This table holds the density and volume per atom for 11 crystals of two elements. None of it is measured: the numbers were computed with PBE, using VASP. We list the mean atomic mass for reference only, since it comes from the formula and not from the calculations.

| crystal | density (g/cm³) | mean atomic mass (u) | volume per atom (Å³) |
|---|---|---|---|
| Si4B (Fmmm) | 3.06 | 24.6 | 13.4 |
| NaTi3 (Cu3Au type) | 3.68 | 41.6 | 18.8 |
| TeS2 (P6/mmm) | 5.24 | 63.9 | 20.2 |
| AlRh2 (P6/mmm) | 8.81 | 77.6 | 14.6 |
| GdN (zinc blende) | 7.47 | 85.6 | 19.0 |
| Nb2Br (R-3m) | 7.28 | 88.6 | 20.2 |
| HfB (WC type) | 10.42 | 94.7 | 15.1 |
| Pr2B (Cmcm) | 6.33 | 97.5 | 25.6 |
| AsTe2 (P-4m2) | 5.82 | 110.0 | 31.4 |
| Bi5O2 (I4/mmm) | 10.14 | 153.8 | 25.2 |
| Pb4H (P-3m1) | 10.38 | 166.0 | 26.5 |

Of all the entries, AsTe2 has the largest volume per atom, at 31.4 Å³, and Si4B has the smallest, at 13.4 Å³. Crystals with a higher mean atomic mass tend to have a larger volume per atom as well, though this is a tendency and not a strict rule. An exception to watch for is HfB. Its mean atomic mass of 94.7 u is above the 63.9 u of TeS2, and still its volume per atom (15.1 Å³) is smaller than that of TeS2 (20.2 Å³).